For 8 crystals of space group Cmcm that contain sulfur, the minimum direct gaps listed in the table are results of calculations carried out with GPAW 26.7.0 at the PBE level. Before these calculations, all structures were relaxed using PBEsol. The mean atomic mass requires no calculation, since it is fixed by the formula of each crystal.

```json
[
  {"crystal": "KY2CuS4", "mean atomic mass (u)": 51.09, "minimum direct gap (eV)": 1.1},
  {"crystal": "VGaS4", "mean atomic mass (u)": 41.48, "minimum direct gap (eV)": 0.6},
  {"crystal": "NaY2CuS4", "mean atomic mass (u)": 49.07, "minimum direct gap (eV)": 1.0},
  {"crystal": "CsY2CuS4", "mean atomic mass (u)": 62.81, "minimum direct gap (eV)": 1.1},
  {"crystal": "Y2TlCuS4", "mean atomic mass (u)": 71.75, "minimum direct gap (eV)": 1.2},
  {"crystal": "RbY2CuS4", "mean atomic mass (u)": 56.88, "minimum direct gap (eV)": 1.1},
  {"crystal": "AgAuS", "mean atomic mass (u)": 112.30, "minimum direct gap (eV)": 0.4},
  {"crystal": "Ag2S", "mean atomic mass (u)": 82.60, "minimum direct gap (eV)": 1.0}
]
```

Of the crystals in the table, Y2TlCuS4 has the largest minimum direct gap, at 1.2 eV, while AgAuS has the smallest, at 0.4 eV. No consistent connection between the minimum direct gap and the mean atomic mass emerges from these data. For the 5 crystals that contain yttrium, the mean minimum direct gap comes to 1.1 eV, and for the remaining crystals to 0.7 eV.